**Calculated densities of states near the Fermi level, crystals that contain calcium**

For 15 crystals that contain calcium I ran WC calculations in FLEUR. The table gives the resulting densities of states near the Fermi level. The structures were relaxed beforehand with PBEsol. Unlike the other columns, the mean atomic mass needs no calculation. The formula gives it.

```
crystal,mean atomic mass (u),DOS within 0.2 eV of the Fermi level (states/eV per atom)
CaAuSb (half-Heusler),119.6,0.08
CaHfAu2Sn4 (P4/mmm),135.9,0.48
Ca4Li2ZnCd (R-3m),44.0,0.98
CaCd3 (Cu3Au type),94.3,0.57
Ca2N (R-3m),31.4,0.30
CaHg (CsCl type),120.3,0.59
SrCaCo2O5 (Pmmm),36.2,0.64
BaCaNb2O6 (Fm-3m),45.9,0.25
CaYSbS (P4/mmm),70.7,0.05
BaCaNb2O6 (P4/mmm),45.9,0.24
CaAl2 (cubic Laves),31.3,0.45
CaSi2 (CdI2 type),32.1,0.20
CaCu2Si2 (I4/mmm),44.7,0.30
CaSi2 (P6/mmm),32.1,0.52
Ca4Li2CdAg (R-3m),49.3,0.92
```

The density of states near the Fermi level and the mean atomic mass show no clear connection here. Ca4Li2ZnCd has the highest density of states near the Fermi level in the table, 0.98 states/eV per atom. CaYSbS has the lowest, 0.05 states/eV per atom. The 3 crystals that contain cadmium have a mean density of states near the Fermi level of 0.82 states/eV per atom. The others average 0.34 states/eV per atom.